Calculated effective electron mass and volume per atom of crystals of space group R-3m that contain sulfur

The table below holds the effective electron mass and volume per atom of 13 crystals of space group R-3m that contain sulfur. All values were calculated with r2SCAN in VASP.

```
crystal	electron mass (mₑ)	volume per atom (Å³)
CsLaS2	0.58	32.873
RbBiS2	0.26	28.833
TlBiS2	0.19	27.298
RbLuS2	0.51	26.201
KSbS2	0.26	26.048
KYS2	0.57	25.876
InTlS2	0.26	24.262
HgPbS2	0.19	23.716
Mg4SnSe3S2	0.39	20.642
NaPt2S3	0.43	20.559
LiInS2	0.48	18.702
AlCuS2	0.39	18.450
Sn2SO3	0.30	16.551
```

No clear relation between effective electron mass and volume per atom emerges from the table. Nearly equal in effective electron mass (0.58 mₑ and 0.57 mₑ), CsLaS2 and KYS2 differ clearly in volume per atom (32.873 Å³ and 25.876 Å³).